## Calculated band gaps for a set of crystals that contain silicon

The following table reports calculated values of the band gaps for 20 crystals that contain silicon, obtained at the evGW0@r2SCAN level in VASP. Structural relaxation preceded the calculations and was performed with HSE06. Unlike the other entries, the mean atomic mass is taken from the formula rather than from the calculations.

| crystal | structure | band gap (eV) | mean atomic mass (u) |
|---|---|---|---|
| TiSi3O8 | P3m1 | 8.358 | 21.7 |
| SiC2N4 | Pn-3m | 6.287 | 15.4 |
| HfSi5N8 | I-4 | 5.030 | 30.8 |
| SiGe5N8 | Pm | 4.837 | 35.9 |
| SiC | P6_3mc | 2.933 | 20.0 |
| ZrSiS4 | I4_1/amd | 2.777 | 41.3 |
| Si3Sn3N8 | Imm2 | 2.774 | 39.5 |
| Si2GeSn3N8 | Cm | 2.377 | 42.6 |
| Cd4SiGeO8 | P2/m | 2.277 | 48.5 |
| SiGe2Sn3N8 | Cm | 2.011 | 45.8 |
| Mg2SiPbP4 | I-4 | 1.701 | 51.0 |
| ZrHf2SiC4 | P3m1 | 1.559 | 65.5 |
| MgGa2SiAs4 | I-4 | 1.425 | 61.4 |
| CdCu2SiSe2S2 | Fmm2 | 1.395 | 61.2 |
| Ga2CdSiAs4 | I-42m | 1.367 | 72.5 |
| GaInCdSiAs4 | I-4 | 1.185 | 78.1 |
| MgGa2SiAs4 | Aem2 | 1.174 | 61.4 |
| SrGaSiH | P3m1 | 1.084 | 46.6 |
| SiGe | P-6m2 | 1.016 | 50.4 |
| In2CdSiAs4 | I-42m | 0.965 | 83.7 |

In most of these crystals a larger band gap is matched by a lower mean atomic mass, although this holds as a tendency rather than a rule. One pair that goes against it is ZrHf2SiC4 and SrGaSiH. Although ZrHf2SiC4 has the larger band gap, 1.559 eV compared with 1.084 eV, its mean atomic mass of 65.5 u is higher than the 46.6 u of SrGaSiH.

The comparison of Ga2CdSiAs4 with SiGe also breaks the pattern: with 1.367 eV against 1.016 eV, Ga2CdSiAs4 has the larger band gap of the two, while its mean atomic mass (72.5 u) is higher than that of SiGe (50.4 u). At one end of the range of band gaps stands TiSi3O8 with 8.358 eV, at the other In2CdSiAs4 with 0.965 eV.